Calculated change in volume per atom and distance to the site's neighbours for zirconium-doped crystals that contain germanium

For 15 zirconium-doped crystals that contain germanium, we compute the change in volume per atom and distance to the site's neighbours with PBEsol, using the unnamed plane-wave code, and collect the results in the table below.

| crystal | crystal structure | defect | change in volume (%) | mean distance to neighbours (Å) |
|---|---|---|---|---|
| YGe3 | Cmcm | Zr-doped, cell of 32 atoms | -1.6 | 2.927 |
| LaIr3Ge2 | P6/mmm | Zr-doped, cell of 36 atoms | -0.8 | 3.366 |
| Sc5Ge3 | P6_3/mcm | Zr-doped, cell of 32 atoms | 0.0 | 2.851 |
| Hf4Co7Ge6 | Im-3m | Zr-doped, cell of 34 atoms | 0.2 | 2.773 |
| Hf5Ge3 | P6_3/mcm | Zr-doped, cell of 32 atoms | 0.2 | 3.197 |
| Hf2Ge | I4/mcm | Zr-doped, cell of 24 atoms | 0.2 | 3.186 |
| Sc2Au2GeSn | P-4m2 | Zr-doped, cell of 24 atoms | 0.2 | 2.707 |
| Ti5Ge3 | P6_3/mcm | Zr-doped, cell of 32 atoms | 1.1 | 3.053 |
| HfTiSi2Ge2 | F222 | Zr-doped, cell of 36 atoms | 1.2 | 2.825 |
| Ti2SiGe | P2_1/m | Zr-doped, cell of 32 atoms | 1.3 | 2.683 |
| Ti5Ge3O | P6_3/mcm | Zr-doped, cell of 36 atoms | 1.4 | 2.674 |
| W4Si5Ge3 | Cm | Zr-doped, cell of 36 atoms | 1.5 | 2.711 |
| Ti4Si3Ge | Fmmm | Zr-doped, cell of 32 atoms | 1.5 | 2.819 |
| W3Si5Ge | Fmm2 | Zr-doped, cell of 27 atoms | 2.0 | 2.681 |
| Hf2V2SiGe | P4mm | Zr-doped, cell of 24 atoms | 2.5 | 2.670 |

The change in volume per atom ranges from -1.6 % for Zr-doped YGe3 up to 2.5 % for Zr-doped Hf2V2SiGe. Crystals with a larger change in volume per atom tend to have a smaller distance to the site's neighbours. The trend breaks for Zr-doped HfTiSi2Ge2 and Zr-doped Sc2Au2GeSn. Although the change in volume per atom of Zr-doped HfTiSi2Ge2 is larger (1.2 %, compared with 0.2 % for Zr-doped Sc2Au2GeSn), the distance to the site's neighbours of Zr-doped HfTiSi2Ge2 is larger (2.825 Å, compared with 2.707 Å). The 6 crystals that contain silicon have a mean change in volume per atom of 1.7 %, while the others average 0.1 %.